### Computed band gap on the k-point mesh and maximum atomic spin moment, crystals of space group I4/mmm

The table lists the band gap on the k-point mesh and maximum atomic spin moment of 19 crystals of space group I4/mmm, calculated with r2SCAN in VASP. Before these calculations, the crystal structures were relaxed with PBE+U. A gap below 0.1 eV counts as zero.

```
crystal	gap on the k-point mesh (eV)	max. spin moment of an atom (μB)
Ba2Sr2Mn3O10	0.00	2.94
Sr5Mn2SbO10	0.00	3.35
Ni3MoF12	0.00	1.95
Sr5Mn2CrO10	0.00	3.52
Ba2VAuO6	0.00	0.02
Ba4Ti2MnO10	0.00	2.94
Fe3PF12	0.00	4.04
VCr3F12	0.49	2.83
Ba2CrSO6	0.57	3.67
SrCo2F8	0.67	3.15
Co6SnO8	0.71	2.53
BaSr2Co2O6	0.73	2.73
NaMnTl2F6	0.98	3.73
Sr3Mn2O5F2	1.11	3.50
Rb3CoF6	1.15	3.24
CsRb2Fe2F7	1.33	3.68
Cs2CrCuF6	1.55	2.88
Mn2Tl3F7	2.49	4.59
Na3Ni2F7	3.32	1.72
```

Here the maximum atomic spin moment does not follow the band gap on the k-point mesh in any clear pattern. Those that contain fluorine, 11 in all, average 1.19 eV in band gap on the k-point mesh. The remaining crystals average 0.25 eV.